### Band gap, ionisation energy and electron affinity in a set of films that contain selenium

The table lists 11 films that contain selenium. For each, it gives the band gap, ionisation energy and electron affinity. All values were calculated with PW91 in GPAW. Before these calculations, the structures were relaxed. The method for that step was PBEsol.

| crystal | crystal structure | film | band gap (eV) | ionisation energy (eV) | electron affinity (eV) |
|---|---|---|---|---|---|
| ZnHgSeS(11-20) | R3m | 8.1 Å | 1.266 | 5.8 | 4.486 |
| Zn6Te5Se(100) | C2 | 12.7 Å | 1.678 | 5.2 | 3.539 |
| Pb2SeS(110) | P4/mmm | 6.0 Å | 1.299 | 4.4 | 3.055 |
| Zn2SeS(11-20) | R3m | 7.8 Å | 2.212 | 5.9 | 3.695 |
| PbSe(001) | rock salt | 12.2 Å | 0.875 | 4.4 | 3.540 |
| Hf3Se2O4(101) | – | 9 Å, Se at the surface | 1.395 | 5.9 | 4.466 |
| ZnCdHgSe3(11-20) | P3m1 | 4.2 Å | 1.725 | 5.7 | 3.932 |
| Te3Se2O10(001) | – | 9 Å, Se at the surface | 2.379 | 6.2 | 3.790 |
| Bi2SeO2(101) | I4/mmm | 7.4 Å | 1.702 | 4.5 | 2.831 |
| Be3Te2Se(110) | – | 12 Å, Se at the surface | 1.675 | 5.2 | 3.571 |
| SnPb2TeSe2(010) | Immm | 13.1 Å | 0.437 | 3.9 | 3.469 |

Compare the ionisation energy with the band gap. Crystals with a higher ionisation energy mostly have a larger band gap too. This is a tendency, not a rule. An exception is ZnHgSeS(11-20) compared with Bi2SeO2(101). Its ionisation energy is higher: 5.8 eV versus 4.5 eV. Its band gap is smaller: 1.266 eV versus 1.702 eV. Te3Se2O10(001) has the largest band gap in the table, at 2.379 eV. SnPb2TeSe2(010) has the smallest, at 0.437 eV. The mean band gap is 0.870 eV for the 3 crystals that contain lead. It is 1.754 eV for the remaining ones.